Calculated minimum direct gap and volume per atom for crystals that contain scandium

For 13 crystals that contain scandium we calculated the minimum direct gap and volume per atom with LDA, using VASP 6.6.1, and the results are collected in the following table.

| crystal | structure | minimum direct gap (eV) | volume per atom (Å³) |
|---|---|---|---|
| ScBN2 | Pna2_1 | 1.78 | 8.822 |
| CuScO2 | R-3m | 2.19 | 12.231 |
| ScNbPb2O6 | P4/mmm | 1.23 | 13.068 |
| Sc3GaN4 | Cmmm | 0.30 | 10.543 |
| Sc3GaIn2N6 | C2/m | 0.80 | 11.152 |
| YScGa2N4 | P2/m | 1.33 | 10.808 |
| ScNiSb | half-Heusler | 1.34 | 17.829 |
| Sc3AlIn2N6 | C2/m | 0.82 | 10.972 |
| LaSc2BiO6 | P-3m1 | 2.13 | 14.298 |
| Sc6InN7 | Immm | 0.33 | 11.117 |
| YSc2AlO6 | R3 | 4.53 | 10.828 |
| YSc3InN5 | Cm | 1.23 | 11.829 |
| Ba2ScNbO6 | P4/mmm | 0.48 | 13.597 |

The minimum direct gap spans from 0.30 eV for Sc3GaN4 to 4.53 eV for YSc2AlO6. Sorting by volume per atom leaves the minimum direct gap without a clear pattern. The 3 crystals that contain yttrium have a mean minimum direct gap of 2.36 eV, the others one of 1.14 eV. These calculations say nothing about whether every crystal here can be synthesised. Some of them are known only from calculations.